**Table of ionisation energy, minimum direct gap and electron affinity for single layers**

For 13 single layers, the table gives the ionisation energy, minimum direct gap and electron affinity as calculated in GPAW 26.7.0 at the PBEsol level. These calculations start from structures relaxed with r2SCAN.

```
crystal,ionisation energy (eV),minimum direct gap (eV),electron affinity (eV)
Zr2SeS3,6.7,1.0,5.853
SnPHO3,6.0,4.3,1.753
BiSbS3,5.8,1.3,5.025
W2MoS6,5.8,1.6,4.224
BiSbSe3,5.5,1.1,4.850
WSeS,5.4,1.6,3.769
Bi2Te3,5.1,1.2,4.106
GaBi2SbTe6,5.1,0.7,4.814
Sb2Se3,5.0,0.9,4.248
Sb2Te3,4.7,0.8,4.029
As2Te3,4.6,0.7,4.071
ZrBr2,4.3,0.6,3.762
HfBr2,4.2,0.9,3.367
```

The minimum direct gap is largest for SnPHO3, at 4.3 eV, and smallest for ZrBr2, at 0.6 eV. There is a tendency for the minimum direct gap to be larger when the ionisation energy is higher. Zr2SeS3 and WSeS run counter to this tendency. The ionisation energy of Zr2SeS3 (6.7 eV) exceeds that of WSeS (5.4 eV), whereas the minimum direct gap of Zr2SeS3 (1.0 eV) is smaller than that of WSeS (1.6 eV).